The table below lists the gap between filled and empty levels, maximum shift of a host atom and defect formation energy of 8 point defects in crystals that contain sulfur, all calculated with PBEsol in the unnamed code.

| crystal | crystal structure | defect | gap between filled and empty levels (eV) | max. shift of a host atom (Å) | defect formation energy (eV) |
|---|---|---|---|---|---|
| In2CuAgS4 | P-4m2 | Ag vacancy, cell of 31 atoms | 0.0 | 0.17 | 0.6 |
| Pb3SeS2 | C2/m | S vacancy (site 1 of 3), cell of 35 atoms | 0.1 | 0.11 | 2.3 |
| CsLaS2 | R-3m | La vacancy, +2% biaxial strain in the (0001) plane, cell of 27 atoms | 0.0 | 0.41 | 10.0 |
| LaSc2S4I | P4/mmm | S vacancy, cell of 31 atoms | 0.0 | 0.38 | 3.0 |
| SnPb5Te4S2 | Pm | S-on-Te antisite (site 1 of 4), cell of 24 atoms | 0.2 | 0.19 | -0.2 |
| ZrHfTeS3 | – | Zr vacancy, sheet, cell of 35 atoms | 0.0 | 0.38 | 5.9 |
| Cd3Hg2S5 | R3m | S-on-Hg antisite (site 1 of 2), cell of 30 atoms | 0.5 | 0.53 | 2.2 |
| Cd2SeS | I-42d | He interstitial, cell of 41 atoms | 0.8 | 0.09 | 0.5 |

In most cases, the crystal with the higher defect formation energy has the smaller gap between filled and empty levels. Compare the S vacancy in Pb3SeS2 with the Ag vacancy in In2CuAgS4. Although the S vacancy in Pb3SeS2 has the higher defect formation energy of the two (2.3 eV against 0.6 eV), its gap between filled and empty levels of 0.1 eV is larger than the 0.0 eV of the Ag vacancy in In2CuAgS4. Each defect is neutral, and its energy is taken with the pure elements as the source and sink of atoms.